This table collects surface energy, band gap and ionisation energy for 13 films that contain fluorine, all obtained from PBEsol calculations in GPAW 26.7.0.

```
crystal	crystal structure	film	surface energy (J/m²)	band gap (eV)	ionisation energy (eV)
CsBiF6(11-20)	R-3	4.0 Å	0.08	3.6	9.393
KF(001)	rock salt	5.3 Å	0.19	5.2	5.998
PbF2(001)	Pnma	3.8 Å	0.19	4.4	6.659
K2GeF6(10-10)	P-3m1	9.7 Å	0.20	6.0	7.359
SnPbOF2(100)	Pmmn	15.9 Å	0.28	2.3	5.916
Ba2CaF6(11-20)	P-3m1	8.5 Å	0.37	5.7	6.495
LaAgF4(11-20)	R-3m	6.2 Å	0.46	2.7	5.528
Ca2PbF6(10-10)	P-3m1	13.7 Å	0.59	4.7	6.564
BaCdAsF(100)	P4/nmm	8.8 Å	0.66	1.0	3.563
MgF2(100)	rutile	9.3 Å	0.75	6.5	9.510
BaCdPF(100)	P4/nmm	6.4 Å	0.75	0.7	3.742
AlF3(10-10)	R-3c	5.7 Å	0.95	6.0	9.875
CrF3(10-10)	R-3c	7.1 Å	1.17	0.4	6.188
```

AlF3(10-10) has the highest ionisation energy in the table, 9.875 eV, and BaCdAsF(100) the lowest, 3.563 eV. The ionisation energy and the band gap tend to rise together. Where the ionisation energy is higher, the band gap is mostly larger.

Compare CsBiF6(11-20) and Ba2CaF6(11-20). The ionisation energy is 9.393 eV for CsBiF6(11-20) and 6.495 eV for Ba2CaF6(11-20), and the band gap is 3.6 eV for CsBiF6(11-20) and 5.7 eV for Ba2CaF6(11-20). The crystal with the higher ionisation energy thus has the smaller band gap, against the tendency. Likewise, CrF3(10-10) and LaAgF4(11-20) do not follow the tendency: although the ionisation energy of CrF3(10-10) (6.188 eV) is higher than that of LaAgF4(11-20) (5.528 eV), the band gap of CrF3(10-10) (0.4 eV) is smaller than that of LaAgF4(11-20) (2.7 eV).